# Results for crystals of space group I4/mmm that contain phosphorus: maximum zone-centre phonon frequency without LO shift, lattice parameter a, density and minimum optical phonon frequency

Calculations with PET-MAD-S 1.6, carried out in UPET, gave the maximum zone-centre phonon frequency without LO shift, lattice parameter a, density and minimum optical phonon frequency of 9 crystals of space group I4/mmm that contain phosphorus shown in the table.

```
crystal   max. phonon at Γ, no LO shift (cm⁻¹)  a (Å)  density (g/cm³)  min. optical phonon at Γ (cm⁻¹)
Sr2ZnP2                                    416  4.399              3.4                               58
YSc2InP4                                   333  5.485              4.2                               24
BaGe2P2                                    185  4.716              4.8                               32
BaSn2P2                                    185  5.162              5.0                               24
CaNi2P2                                    338  3.878              5.2                              122
In3AsP2                                    246  3.932              6.2                               45
YNi2P2                                     384  3.841              6.4                              141
TaNb2P3                                    372  3.544              7.7                             -148
Pb4P                                       125  3.625              9.9                              -37
```

- In most cases, a higher density was accompanied by a smaller lattice parameter a.
- Compared with Sr2ZnP2, BaSn2P2 had a higher density (5.0 g/cm³ against 3.4 g/cm³) but a larger lattice parameter a (5.162 Å against 4.399 Å), contrary to the trend.
- The largest lattice parameter a in the set belonged to YSc2InP4, at 5.485 Å, while TaNb2P3 had the smallest lattice parameter a, at 3.544 Å.

The table reports imaginary phonon frequencies with a negative sign. A structure with any such frequency was taken to be unstable in that form.